What we had here were 13 crystals of three elements, and for each of them we calculated the elastic constant C33, band gap and mean nearest-neighbour distance with PBE, using VASP.

| crystal | structure | C33 (GPa) | band gap (eV) | mean nearest-neighbour distance (Å) |
|---|---|---|---|---|
| AgSbS2 | R3m | 124 | 0.4 | 2.5819 |
| CdPbAs2 | P-4m2 | 55 | 0.0 | 2.7002 |
| Al2CuIr | P4/mmm | 198 | 0.0 | 2.5950 |
| Si5GeN8 | R-3m | 684 | 2.4 | 1.8277 |
| TaInS2 | P-6m2 | 105 | 0.0 | 2.5848 |
| MgBe3O4 | P3m1 | 397 | 4.6 | 1.6658 |
| Cs2IF | P4/mbm | 31 | 3.1 | 3.1947 |
| Hf3Si3N8 | R3 | 387 | 2.8 | 1.8082 |
| LiAsO2 | R-3m | 150 | 1.0 | 2.2086 |
| ScCuTe2 | P3m1 | 84 | 0.2 | 2.6695 |
| CdHg2S3 | P3m1 | 83 | 0.0 | 2.5857 |
| Al2NiRu | P4/mmm | 312 | 0.0 | 2.5599 |
| Ta2WN3 | P-62m | 602 | 0.0 | 2.0657 |

The highest elastic constant C33 in the table belonged to Si5GeN8 (684 GPa), and the lowest elastic constant C33 belonged to Cs2IF (31 GPa). As a tendency rather than a strict rule, the crystals with the higher elastic constants C33 had the smaller mean nearest-neighbour distances.

Take Al2CuIr and AgSbS2. Al2CuIr had a higher elastic constant C33 (198 GPa vs. 124 GPa) but a larger mean nearest-neighbour distance (2.5950 Å vs. 2.5819 Å), which went against the trend. When we split the table, the 3 crystals that contain nitrogen averaged an elastic constant C33 of 558 GPa and the rest one of 154 GPa. As a rule, PBE underestimates band gaps compared with measurement.